For this report, the mean nearest-neighbour distance, work function and density of states near the Fermi level of 7 films that contain strontium were calculated with PBEsol using VASP, and the results are collected in the following table.

| crystal | crystal structure | film | mean nearest-neighbour distance (Å) | work function (eV) | DOS within 0.2 eV of the Fermi level (states/eV per atom) |
|---|---|---|---|---|---|
| CsBa3Sr(100) | – | 11 Å, Cs at the surface | 4.23 | 2.110 | 1.430 |
| SrCd(110) | – | 11 Å, Sr at the surface | 3.34 | 2.859 | 0.909 |
| BaSr2Si3(100) | – | 7 Å, Sr at the surface | 2.84 | 3.396 | 0.748 |
| SrHfSb2(11-20) | R-3m | 6.3 Å | 2.94 | 3.659 | 0.942 |
| SrAl4(100) | I4/mmm | 6.6 Å | 2.80 | 3.894 | 0.512 |
| SrLaPd4As4(010) | C2/m | 6.5 Å | 2.60 | 3.952 | 0.513 |
| SrSiP(001) | – | 9 Å, Si at the surface | 2.40 | 4.814 | 0.537 |

There is a tendency in the table for a larger mean nearest-neighbour distance to go together with a higher density of states near the Fermi level, even if not every crystal fits it. One exception can be seen when comparing SrAl4(100) with SrSiP(001). Although SrAl4(100) has the larger mean nearest-neighbour distance (2.80 Å against 2.40 Å), its density of states near the Fermi level of 0.512 states/eV per atom is lower than that of SrSiP(001), which is 0.537 states/eV per atom. Of all the crystals in the table, CsBa3Sr(100) has the highest density of states near the Fermi level at 1.430 states/eV per atom, while SrAl4(100) has the lowest density of states near the Fermi level at 0.512 states/eV per atom.